Crystals of space group P-6m2 and their maximum zone-centre phonon frequency without LO shift, density of states near the Fermi level and formation energy

The maximum zone-centre phonon frequency without LO shift, density of states near the Fermi level and formation energy of 16 crystals of space group P-6m2 were calculated with PBE in the unnamed code, and the results are collected in the following table.

| crystal | max. phonon at Γ, no LO shift (cm⁻¹) | DOS within 0.2 eV of the Fermi level (states/eV per atom) | formation energy (eV/atom) |
|---|---|---|---|
| LiY6Sc | 264.86 | 1.84 | 0.096 |
| HfRuN2 | 578.86 | 0.72 | -0.118 |
| ZrNbC2 | 637.90 | 0.70 | -0.176 |
| HfNbC2 | 655.91 | 0.69 | -0.184 |
| TiNbC2 | 676.41 | 0.66 | -0.203 |
| TaNb2C3 | 627.83 | 0.84 | -0.213 |
| TiWSi2 | 412.23 | 0.47 | -0.278 |
| Nb3SiC2N2 | 704.38 | 0.34 | -0.348 |
| Nb3CrC2N2 | 718.26 | 0.53 | -0.533 |
| Nb4PC2S | 614.70 | 0.43 | -0.855 |
| Nb3CN2 | 653.16 | 0.42 | -0.857 |
| TiNb3C2N2 | 712.22 | 0.43 | -0.941 |
| Ba2AuPtAs2 | 165.60 | 0.35 | -0.972 |
| ZrTiInN | 515.22 | 0.51 | -1.051 |
| HfVN2 | 640.90 | 0.46 | -1.175 |
| Sc2CO | 522.81 | 0.06 | -1.790 |

The highest formation energy in the table belongs to LiY6Sc (0.096 eV/atom), the lowest formation energy to Sc2CO (-1.790 eV/atom). Density of states near the Fermi level and formation energy are positively correlated in this set: crystals whose density of states near the Fermi level is higher mostly have a higher formation energy. The trend does not hold for ZrTiInN and Nb3SiC2N2. Although the density of states near the Fermi level of ZrTiInN, 0.51 states/eV per atom, is higher than that of Nb3SiC2N2, 0.34 states/eV per atom, the formation energy of ZrTiInN (-1.051 eV/atom) is lower than that of Nb3SiC2N2 (-0.348 eV/atom). Down the group, the formation energy does not change monotonically: TiNbC2 -0.203 eV/atom, ZrNbC2 -0.176 eV/atom, HfNbC2 -0.184 eV/atom.